### Calculated density, formation energy and mean nearest-neighbour distance for crystals of two elements

11 crystals of two elements were calculated with LDA in GPAW 26.7.0. The table gives their density, formation energy and mean nearest-neighbour distance. Mean atomic mass comes from the formula, not from the calculations.

| crystal | structure | density (g/cm³) | formation energy (eV/atom) | mean atomic mass (u) | mean nearest-neighbour distance (Å) |
|---|---|---|---|---|---|
| SiSe2 | Fdd2 | 3.97 | -0.3758 | 62 | 2.2762 |
| MnFe2 | CdI2 type | 9.41 | -0.0563 | 56 | 2.3946 |
| CuSe2 | Pa-3 | 6.85 | -0.1123 | 74 | 2.4031 |
| GaAs | Pa-3 | 5.88 | -0.1961 | 72 | 2.4170 |
| Al3Ru2 | I4/mmm | 7.13 | -0.6681 | 57 | 2.5209 |
| SiSn3 | P-4m2 | 5.36 | 0.0964 | 96 | 2.6492 |
| AgSe | rock salt | 8.13 | -0.0259 | 93 | 2.6726 |
| ZrAs | NiAs type | 6.97 | -1.1751 | 83 | 2.7088 |
| CdTe | wurtzite | 6.11 | -0.3594 | 120 | 2.7658 |
| Pd3Sn | Cu3Au type | 11.90 | -0.5373 | 109 | 2.7851 |
| Ba3Sn2 | P4_32_12 | 5.87 | -0.7254 | 130 | 3.2427 |

Crystals with a larger mean nearest-neighbour distance mostly have a higher mean atomic mass as well. Counterexample: Al3Ru2, mean nearest-neighbour distance 2.5209 Å, mean atomic mass 57 u, against CuSe2, mean nearest-neighbour distance 2.4031 Å, mean atomic mass 74 u. The mean nearest-neighbour distance is larger for Al3Ru2, the mean atomic mass lower. Likewise, ZrAs has a larger mean nearest-neighbour distance than SiSn3, with 2.7088 Å against 2.6492 Å, but a lower mean atomic mass, with 83 u against 96 u. The mean nearest-neighbour distance is largest for Ba3Sn2 at 3.2427 Å and smallest for SiSe2 at 2.2762 Å.